Calculations with PBEsol in VASP 6.6.1 were carried out for 13 crystals of space group P4/mmm, and the resulting density of states near the Fermi level and mean nearest-neighbour distance are collected below. The mean atomic mass is not a result of the calculations but follows from the formula.

| crystal | mean atomic mass (u) | DOS within 0.2 eV of the Fermi level (states/eV per atom) | mean nearest-neighbour distance (Å) |
|---|---|---|---|
| GaInTe2 | 109.9 | 0.433 | 2.988 |
| CdHgTeSe | 129.9 | 0.376 | 2.917 |
| CaYAsS | 59.0 | 0.040 | 2.849 |
| K2ScTlCl6 | 54.0 | 0.144 | 2.751 |
| MgPd | 65.4 | 0.288 | 2.728 |
| In4NiPd | 104.1 | 0.424 | 2.681 |
| Sr2ZrTiS6 | 50.7 | 0.163 | 2.577 |
| CoCu6Pt | 79.4 | 0.797 | 2.512 |
| NiCu6Pt | 79.4 | 0.482 | 2.508 |
| Nb2SiN | 57.0 | 0.605 | 2.385 |
| SrZr3O6 | 45.7 | 0.540 | 2.201 |
| MgIn2GeO6 | 42.3 | 0.272 | 1.982 |
| ReMoO6 | 47.3 | 0.159 | 1.879 |

Crystals with a higher mean atomic mass tend to have a larger mean nearest-neighbour distance as well, though not without exceptions. The tendency does not hold for NiCu6Pt compared with K2ScTlCl6. With mean atomic mass values of 79.4 u and 54.0 u, their mean nearest-neighbour distances are 2.508 Å and 2.751 Å, so the mean nearest-neighbour distance of NiCu6Pt is smaller. Of the crystals listed, GaInTe2 has the largest mean nearest-neighbour distance, at 2.988 Å, and ReMoO6 the smallest, at 1.879 Å.